Survey of films that contain gold with respect to surface energy and mean nearest-neighbour distance

This section reports calculated surface energy and mean nearest-neighbour distance for 9 films that contain gold. All values were obtained with SevenNet-0 as implemented in SevenNet 0.13.0.

```
crystal          crystal structure    film  surface energy (J/m²)  mean nearest-neighbour distance (Å)
AgAu2(0001)              CdI2 type  14.1 Å                   0.53                                 2.92
AuPtSn8(010)                  C222   5.9 Å                   0.15                                 2.81
Li2Mg3Au(10-10)              P-3m1   8.0 Å                   0.61                                 2.81
NiAuSn8(010)                  C222  11.6 Å                   0.15                                 2.72
LaCuAuGe2(100)               I-4m2  10.7 Å                   0.77                                 2.66
LaAu2Si2(100)               I4/mmm   6.6 Å                   0.73                                 2.63
ScAuGe(11-20)               P6_3mc   8.7 Å                   0.89                                 2.63
Li2GaAu(110)                 F-43m   4.4 Å                   0.54                                 2.61
CoAuSi2(010)                Pmc2_1  12.0 Å                   0.95                                 2.33
```

As a rule, the crystals whose mean nearest-neighbour distance is larger are those whose surface energy is lower. The tendency is not without exceptions. One departure from the trend concerns LaCuAuGe2(100) and Li2GaAu(110). With a mean nearest-neighbour distance of 2.66 Å, LaCuAuGe2(100) lies above Li2GaAu(110) at 2.61 Å, but its surface energy, 0.77 J/m², is higher than that of Li2GaAu(110), 0.54 J/m². ScAuGe(11-20) and Li2GaAu(110) have nearly the same mean nearest-neighbour distance (2.63 Å and 2.61 Å), yet their surface energies differ clearly, at 0.89 J/m² and 0.54 J/m². Of the crystals in the table, AgAu2(0001) has the largest mean nearest-neighbour distance at 2.92 Å, and CoAuSi2(010) the smallest at 2.33 Å.